**Computed effective hole mass, minimum direct gap and mean nearest-neighbour distance for crystals that contain sulfur**

Using VASP, r2SCAN+rVV10 calculations were carried out for 10 crystals that contain sulfur. The table holds their calculated effective hole mass, minimum direct gap and mean nearest-neighbour distance.

\begin{tabular}{lrrrr}
\hline
crystal & structure & hole mass (mₑ) & minimum direct gap (eV) & mean nearest-neighbour distance (Å) \\
\hline
W2Mo2Se7S & P3m1 & 1.2 & 0.8 & 2.51 \\
Li2MgSnS4 & Pc & 0.8 & 3.0 & 2.41 \\
SrSnS3 & P6\_3mc & 0.6 & 0.5 & 2.64 \\
Sn2SeS & Pmc2\_1 & 0.5 & 1.2 & 2.66 \\
MgSnP2S6 & C2 & 1.0 & 2.5 & 2.18 \\
BeCdSeS & P3m1 & 0.4 & 1.5 & 2.29 \\
CS2 & Pa-3 & 1.6 & 3.5 & 1.55 \\
Hg3SeS2 & C2 & 1.1 & 1.3 & 2.42 \\
WMo3Se2S6 & Imm2 & 0.8 & 1.2 & 2.42 \\
Pb2SeS & Amm2 & 0.2 & 1.3 & 2.75 \\
\hline
\end{tabular}

CS2 had the largest minimum direct gap, at 3.5 eV, and SrSnS3 the smallest, at 0.5 eV. Where the mean nearest-neighbour distance was larger, the minimum direct gap was usually smaller. Pb2SeS and W2Mo2Se7S went against this tendency. Pb2SeS had the larger mean nearest-neighbour distance (2.75 Å against 2.51 Å), yet its minimum direct gap (1.3 eV) was larger than that of W2Mo2Se7S (0.8 eV). Li2MgSnS4 and WMo3Se2S6 had nearly the same mean nearest-neighbour distance (2.41 Å and 2.42 Å) but clearly different minimum direct gaps (3.0 eV and 1.2 eV). The mean minimum direct gap was 1.2 eV for the 6 crystals that contain selenium and 2.4 eV for all other entries.